## A comparison of gap between filled and empty levels and change in volume per atom across point defects in crystals that contain phosphorus

This table collects calculated gap between filled and empty levels and change in volume per atom for 8 point defects in crystals that contain phosphorus. The calculations were carried out in VASP with HSE06.

```
crystal	crystal structure	defect	gap between filled and empty levels (eV)	change in volume (%)
CdSiP2	I-42d	25% Zn	2.04	-2.4
TaP	I4_1md	5.56% Nb	0.00	0.0
MgSiP2	I-42d	Ga-doped, cell of 64 atoms	0.00	0.5
Mg2Si2AsP3	C2	Sb-doped, cell of 64 atoms	1.88	0.8
HgP2	P6_3/mmc	12.5% Ag	0.00	3.8
ZnSiP2	I-42d	25% Sn	2.03	4.7
Li3PO4	Pmn2_1	Br-doped, cell of 32 atoms	2.22	8.4
Mg2PN3	Cmc2_1	25% Sb	0.58	11.4
```

In this table there is no clear relationship between the gap between filled and empty levels and the change in volume per atom. Although the gap between filled and empty levels of CdSiP2 with 25% Zn (2.04 eV) is very close to that of ZnSiP2 with 25% Sn (2.03 eV), the change in volume per atom is quite different: -2.4 % against 4.7 %.